## Maximum atomic spin moment, substitution energy and gap between filled and empty levels for a set of aluminium-doped crystals that contain oxygen

The table lists the maximum atomic spin moment, substitution energy and gap between filled and empty levels of 10 aluminium-doped crystals that contain oxygen, calculated with PBEsol in VASP.

```
crystal    crystal structure                             defect  max. spin moment of an atom (μB)  substitution energy (eV)  gap between filled and empty levels (eV)
Li2SiO3               Cmc2_1         Al-doped, cell of 36 atoms                             0.226                     2.721                                      0.00
Y2Si2O7                 C2/m         Al-doped, cell of 33 atoms                             0.314                     2.691                                      0.04
SiGeN2O                 P2_1         Al-doped, cell of 30 atoms                             0.142                     1.948                                      0.03
WSnO4                  P2_13         Al-doped, cell of 24 atoms                             0.208                    -0.501                                      1.17
ZrHfGe2O8                I-4         Al-doped, cell of 24 atoms                             0.102                    -1.155                                      0.00
HfGeO4                I4_1/a         Al-doped, cell of 24 atoms                             0.100                    -1.166                                      0.00
TiGeO3                     –  Al-doped, sheet, cell of 30 atoms                             0.138                    -2.136                                      0.00
MnNiHO3               Cmc2_1         Al-doped, cell of 24 atoms                             3.495                    -3.174                                      0.72
SiCO4                   P2_1         Al-doped, cell of 24 atoms                             0.150                    -4.223                                      0.00
GeC3O8                    C2         Al-doped, cell of 24 atoms                             0.250                    -4.603                                      0.12
```

For the 5 crystals that contain germanium, the mean gap between filled and empty levels is 0.03 eV. For the rest it is 0.39 eV. Where the maximum atomic spin moment is larger, the gap between filled and empty levels tends to be larger as well. Al-doped Li2SiO3 and Al-doped SiGeN2O go against it. Although the maximum atomic spin moment of Al-doped Li2SiO3 (0.226 μB) is larger than that of Al-doped SiGeN2O (0.142 μB), its gap between filled and empty levels (0.00 eV) is smaller than the 0.03 eV of Al-doped SiGeN2O.

Neutral defects only, with energies for exchange of atoms with the pure elements.